Layer spacing, mean nearest-neighbour distance, band gap and interlayer binding energy in a set of sheets that contain selenium

The following table gives calculated values for the layer spacing, mean nearest-neighbour distance, band gap and interlayer binding energy of 6 sheets that contain selenium. All values come from PBE+D3(BJ) calculations performed in the unnamed plane-wave code.

| crystal | form | layer spacing (Å) | mean nearest-neighbour distance (Å) | band gap (eV) | binding energy of the two layers (J/m²) |
|---|---|---|---|---|---|
| WSeS | parallel, S over a hollow | 6.26 | 2.45 | 0.96 | 0.536 |
| GaSe | parallel, Se over Se | 8.59 | 2.46 | 1.67 | 0.198 |
| ZnSnSe2 | parallel, Se over Se | 8.53 | 2.56 | 0.58 | 0.208 |
| GeSeS | parallel, Se over Se | 5.84 | 2.48 | 0.00 | 0.351 |
| GaInSe2 | parallel, Se over Ga | 8.17 | 2.57 | 1.02 | 0.295 |
| HfSe2 | turned 180°, Se over a deeper Se | 6.20 | 2.67 | 0.41 | 0.382 |

- The band gap is largest for GaSe, with 1.67 eV, and smallest for GeSeS, with 0.00 eV.
- As a rule, those crystals whose layer spacing is larger also have a band gap that is larger.
- Not every pair follows the trend. ZnSnSe2, whose layer spacing is larger than that of WSeS (8.53 Å versus 6.26 Å), has a band gap of 0.58 eV, which is smaller than the 0.96 eV found for WSeS.